Maximum gap near the Fermi level and defect formation energy for a set of point defects in crystals that contain bromine

Here are the maximum gap near the Fermi level and defect formation energy I calculated for 11 point defects in crystals that contain bromine, using PBEsol as implemented in GPAW 26.7.0.

<table>
<tr><th>crystal</th><th>crystal structure</th><th>defect</th><th>max. gap near the Fermi level (eV)</th><th>defect formation energy (eV)</th></tr>
<tr><td>CsCaI2Br</td><td>Pmmm</td><td>Br-on-I antisite, cell of 30 atoms</td><td>3.630</td><td>-0.5</td></tr>
<tr><td>CsGeIBr2</td><td>Amm2</td><td>Br-on-I antisite, cell of 30 atoms</td><td>0.454</td><td>-0.4</td></tr>
<tr><td>Na2BrCl</td><td>P4/mmm</td><td>Cl-on-Br antisite, cell of 32 atoms</td><td>4.451</td><td>-0.4</td></tr>
<tr><td>RbSn2AsBr2</td><td>P-6m2</td><td>Sn vacancy, cell of 23 atoms</td><td>0.540</td><td>0.2</td></tr>
<tr><td>Cs5Br2Cl3</td><td>Cmmm</td><td>Br-on-Cl antisite (site 2 of 2), cell of 30 atoms</td><td>4.699</td><td>0.2</td></tr>
<tr><td>Li2BrCl</td><td>P3m1</td><td>Li interstitial, cell of 37 atoms</td><td>4.878</td><td>1.7</td></tr>
<tr><td>Na4Br3Cl</td><td>P4/mmm</td><td>Xe interstitial, +1% biaxial strain in the (001) plane, cell of 33 atoms</td><td>3.632</td><td>2.5</td></tr>
<tr><td>Cs2Ge2Br3Cl3</td><td>Cm</td><td>Cl vacancy (1-fold site), cell of 29 atoms</td><td>0.539</td><td>3.0</td></tr>
<tr><td>Ba2CuBrO2</td><td>R-3m</td><td>O vacancy, cell of 23 atoms</td><td>1.153</td><td>4.8</td></tr>
<tr><td>Cs2SnBr6</td><td>Fm-3m</td><td>Cs vacancy, cell of 35 atoms</td><td>1.251</td><td>5.0</td></tr>
<tr><td>BaBr2</td><td>Pnma</td><td>Ba interstitial, cell of 25 atoms</td><td>3.854</td><td>9.8</td></tr>
</table>

The maximum gap near the Fermi level and the defect formation energy do not seem to be connected in any obvious way here. The mean maximum gap near the Fermi level is 3.640 eV for the 5 crystals that contain chlorine and 1.814 eV for all the others. The maximum gap near the Fermi level ranges from 0.454 eV for the Br-on-I antisite in CsGeIBr2 up to 4.878 eV for the Li interstitial in Li2BrCl. The defect energies are for neutral defects, with atoms exchanged with the pure elements.